The Young's modulus, elastic constant C11 and minimum direct gap of crystals of two elements

The Young's modulus, elastic constant C11 and minimum direct gap of 7 crystals of two elements were calculated with revPBE+D3(BJ) by means of Quantum ESPRESSO. The values are reported in the table below.

```
crystal    structure  Young's modulus (GPa)  C11 (GPa)  minimum direct gap (eV)
ZnTe     zinc blende                   58.2       69.6                      1.5
SrO        rock salt                  142.7      176.6                      3.5
ZnCl2       P4_2/nmc                   27.5       60.5                      3.9
CaO        rock salt                  192.5      228.3                      4.1
MgO        rock salt                  314.6      316.4                      5.0
MgTe     zinc blende                   29.4       47.1                      2.8
BaO        rock salt                   95.0      126.1                      2.2
```

As a rule, though not without exceptions, the crystals with the higher elastic constants C11 are also those with the higher Young's moduli. Comparison of ZnCl2 with MgTe shows a departure from this pattern. The elastic constant C11 of ZnCl2 is higher (60.5 GPa compared with 47.1 GPa), whereas its Young's modulus is lower (27.5 GPa compared with 29.4 GPa). In the series MgO 314.6 GPa, CaO 192.5 GPa, SrO 142.7 GPa, BaO 95.0 GPa, in which a single element is replaced by the next one down its group, the Young's modulus falls at each step.